### Calculated maximum atomic spin moment and maximum gap near the Fermi level of point defects in crystals that contain aluminium

Below are 13 point defects in crystals that contain aluminium with their maximum atomic spin moment and maximum gap near the Fermi level. All values are calculated, with PW91 in SIESTA 5.4.2. I had relaxed the crystal structures with PBEsol before these calculations.

```
crystal     crystal structure                                                                     defect  max. spin moment of an atom (μB)  max. gap near the Fermi level (eV)
Al3Ga2InN6               P3m1                                                 Pb-doped, cell of 36 atoms                               0.2                                 0.6
AlInO3                    R3c                                                 Pb-doped, cell of 40 atoms                               0.2                                 1.1
Al3BN4                  P-42m  H interstitial, +2.4% biaxial strain in the (001) plane, cell of 33 atoms                               0.3                                 1.8
GaAlP2                    R3m       Sn-doped, +4.5% biaxial strain in the (0001) plane, cell of 28 atoms                               0.3                                 0.4
Al2GaInO6                  Cm                                                 Pb-doped, cell of 40 atoms                               0.3                                 1.0
Al2O3                    C2/m                                                                    5.56% F                               0.3                                 3.1
AlInAsP                   R3m                                          As interstitial, cell of 29 atoms                               0.3                                 0.5
AlGa2N3                    Cm                                          Al interstitial, cell of 37 atoms                               0.3                                 1.3
AlN                  wurtzite                                                  C-doped, cell of 36 atoms                               0.4                                 3.5
AlGa2InO6                  Cm                                 Ga vacancy (6-fold site), cell of 29 atoms                               0.6                                 1.6
AlGa3O6                    Cm                                 Ga vacancy (site 3 of 3), cell of 29 atoms                               0.7                                 2.5
InAlN2                   P3m1       Fe-doped, +1.6% biaxial strain in the (0001) plane, cell of 36 atoms                               3.9                                 0.9
AlFeBi2O6                  R3                                                 Pb-doped, cell of 40 atoms                               4.0                                 0.6
```

The maximum gap near the Fermi level of C-doped AlN, 3.5 eV, is the largest in the table, and that of Sn-doped GaAlP2, 0.4 eV, is the smallest. There is no clear tendency linking the maximum atomic spin moment with the maximum gap near the Fermi level among these crystals. Separating out the 6 crystals that contain indium gives a mean maximum gap near the Fermi level of 1.0 eV for them and 1.9 eV for the rest.